## Comparing minimum direct gaps across crystals of space group P3m1 that contain sulfur

For 8 crystals of space group P3m1 that contain sulfur, we worked out the minimum direct gaps. The method was G0W0@PBE, and the program was ABINIT. The table shows the values. The crystal structures were relaxed with rev-vdW-DF2 before these calculations. Unlike the other columns, the mean atomic mass is not calculated. It is taken from the formula.

| crystal | mean atomic mass (u) | minimum direct gap (eV) |
|---|---|---|
| ZrSO | 46.43 | 3.50 |
| WMoTe3S | 115.77 | 1.15 |
| WMoTe2S2 | 99.85 | 1.67 |
| SnSeS | 76.58 | 1.85 |
| PtSO | 81.05 | 1.71 |
| ZrSeS | 67.42 | 2.08 |
| HfSeS | 96.51 | 2.56 |
| HfSnSe2S2 | 86.54 | 1.50 |

In most cases, a larger minimum direct gap goes with a lower mean atomic mass. There may be exceptions. HfSeS and SnSeS go against this trend. The minimum direct gap of HfSeS is larger (2.56 eV against 1.85 eV). But its mean atomic mass is higher (96.51 u against 76.58 u). The minimum direct gap is largest for ZrSO, at 3.50 eV. It is smallest for WMoTe3S, at 1.15 eV.